We ran GFN1-xTB calculations in tblite 0.8.0 for 10 point defects in crystals that contain germanium. The table shows the resulting distance to the site's neighbours and change in volume per atom.

```
crystal	crystal structure	defect	mean distance to neighbours (Å)	change in volume (%)
Si5Ge3	Cm	8.33% Al	2.4946	0.63
Si2GeSn	R3m	14.3% Sb, −2.4% biaxial strain in the (0001) plane	2.7745	-0.05
SiGe5Sn4	Imm2	12.5% Sb	2.6435	-0.12
SiGe2Sn	Pmm2	8.33% As	2.5505	-0.17
SiGe4Sn3	P-43m	Al-doped, cell of 32 atoms	2.4651	-1.18
Si4Ge3Sn	Pmm2	25% P, +4.5% biaxial strain in the (010) plane	2.5196	-1.86
Si2Ge3	R3m	16.7% P	2.4101	-2.14
Si5Ge6Sn	P3m1	B-doped, cell of 36 atoms	2.2126	-2.46
Si3Ge4Sn	Cm	C-doped, cell of 32 atoms	2.0474	-4.59
Si2Ge3Sn	I-4m2	6.67% C	2.0372	-4.83
```

Compare the change in volume per atom and distance to the site's neighbours columns. Mostly, where the change in volume per atom is larger, the distance to the site's neighbours is larger too. Not all crystals follow it. Si5Ge3 with 8.33% Al has a larger change in volume per atom than SiGe5Sn4 with 12.5% Sb, 0.63 % versus -0.12 %. Its distance to the site's neighbours, however, is smaller: 2.4946 Å versus 2.6435 Å. Of all crystals in the table, Si2GeSn with 14.3% Sb has the largest distance to the site's neighbours (2.7745 Å). Si2Ge3Sn with 6.67% C has the smallest distance to the site's neighbours (2.0372 Å).